## Table of mean nearest-neighbour distance, density and band gap for crystals that contain bromine

The following mean nearest-neighbour distance, density and band gap of 13 crystals that contain bromine come from calculations I ran in VASP with optB88-vdW. Note on the table: the mean atomic mass is taken from the formula and is not a calculated quantity.

| crystal | mean atomic mass (u) | mean nearest-neighbour distance (Å) | density (g/cm³) | band gap (eV) |
|---|---|---|---|---|
| Cs2BrCl (P4/mmm) | 95.3 | 3.63 | 4.282 | 4.716 |
| Rb2BrCl (P4/mmm) | 71.6 | 3.47 | 3.702 | 4.403 |
| K2BrCl (P4/mmm) | 48.4 | 3.34 | 2.807 | 4.400 |
| KTlBr2 (P-3m1) | 100.8 | 3.29 | 4.631 | 3.199 |
| CdBr2 (R-3m) | 90.7 | 2.81 | 5.125 | 2.524 |
| ZrAsBr (P3m1) | 82.0 | 2.71 | 5.090 | 1.496 |
| KAuBr2 (P-3m1) | 99.0 | 3.01 | 5.607 | 0.912 |
| SnPBr (P3m1) | 76.5 | 2.73 | 4.658 | 0.462 |
| InCuBrCl (Amm2) | 73.4 | 2.59 | 4.772 | 0.451 |
| SnAsBr (P3m1) | 91.2 | 2.82 | 5.229 | 0.178 |
| SnBiBr (P3m1) | 135.9 | 3.09 | 6.517 | 0.000 |
| ScV2BrN2 (P-6m2) | 42.5 | 2.11 | 5.352 | 0.000 |
| SnSbBr (P3m1) | 106.8 | 3.01 | 5.418 | 0.000 |

Replacing one element by the next in its group raises the band gap at every step (K2BrCl 4.400 eV, Rb2BrCl 4.403 eV, Cs2BrCl 4.716 eV). I see a general tendency for the density to decrease as the band gap increases. The tendency does not hold for CdBr2 and SnPBr. Although CdBr2 has the larger band gap, 2.524 eV compared with 0.462 eV, its density of 5.125 g/cm³ is higher than the 4.658 g/cm³ of SnPBr. I see the same kind of exception when comparing KAuBr2 with SnAsBr. The band gap of KAuBr2 is larger, 0.912 eV against 0.178 eV, yet the density of KAuBr2 is higher, 5.607 g/cm³ against 5.229 g/cm³ for SnAsBr. Taking only the 4 crystals that contain chlorine, the mean band gap is 3.493 eV, compared with 0.975 eV for all other entries.